# Calculated values: density and mean nearest-neighbour distance of crystals of space group P3m1

In the following table, 13 crystals of space group P3m1 are compared by their density and mean nearest-neighbour distance, as calculated with PET-MAD-S 1.6 in UPET 0.3.1. As a quantity determined by the formula, the mean atomic mass is not among the calculated results.

```
crystal,density (g/cm³),mean nearest-neighbour distance (Å),mean atomic mass (u)
Hf2Ta,14.5,2.8655,179
HgCdSe2,6.7,2.6673,118
Zn3Hg5SeS7,6.5,2.4529,94
Al2CuAg,6.2,2.6431,56
WSi3C4,6.0,1.8938,40
Ge7SnC4,5.9,2.0841,56
TiNb3Al2C2,5.9,2.3330,51
GaIn5As6,5.5,2.5938,91
ZnSiSb2,5.0,2.5872,84
Cu2BrCl,4.8,2.3498,61
Al3Ga5As8,4.7,2.4562,64
Mg4Se3S,3.0,2.5254,46
Si9Ge2C,3.0,2.2508,34
```

Among these crystals, Hf2Ta shows the largest mean nearest-neighbour distance (2.8655 Å), while WSi3C4 shows the smallest (1.8938 Å). As a rule, though with some exceptions, the mean atomic mass is higher for crystals whose mean nearest-neighbour distance is larger. Against this tendency, the mean atomic mass of Al2CuAg is lower than that of Zn3Hg5SeS7, 56 u as opposed to 94 u, even though Al2CuAg has the larger mean nearest-neighbour distance of the two (2.6431 Å as opposed to 2.4529 Å). The mean atomic mass of HgCdSe2 is 118 u, that of Al2CuAg is 56 u, even though their mean nearest-neighbour distance is nearly identical (2.6673 Å and 2.6431 Å).